# The defect formation energy and gap between filled and empty levels of hydrogen vacancies

We calculate the defect formation energy and gap between filled and empty levels of 8 hydrogen vacancies with PBEsol in VASP 6.6.1, and the following table reports the results.

| crystal | crystal structure | defect | defect formation energy (eV) | gap between filled and empty levels (eV) |
|---|---|---|---|---|
| Cs2HF | R-3m | H vacancy, cell of 27 atoms | 0.9 | 0.52 |
| NaH2N | Fddd | H vacancy, cell of 31 atoms | 2.6 | 0.44 |
| LiAlH4 | Cmm2 | H vacancy (site 1 of 2), +0.75% biaxial strain in the (110) plane, cell of 47 atoms | 0.9 | 0.22 |
| RbMgH3 | cubic perovskite | H vacancy, cell of 39 atoms | 1.3 | 0.02 |
| CaMg3H8 | Immm | H vacancy (next to 1 Ca, 1 H and 2 Mg), cell of 23 atoms | 1.3 | 0.00 |
| Cu4HN | P-42m | H vacancy, +1.2% biaxial strain in the (001) plane, cell of 23 atoms | 0.2 | 0.00 |
| Ca2AsH | P4/mmm | H vacancy, cell of 31 atoms | 1.4 | 0.00 |
| KLaZnH6 | P3m1 | H vacancy (site 2 of 2), cell of 53 atoms | 1.1 | 0.00 |

In this table the gap between filled and empty levels and the defect formation energy show no clear relation. The defect energies refer to neutral defects, with atoms exchanged against the pure elements.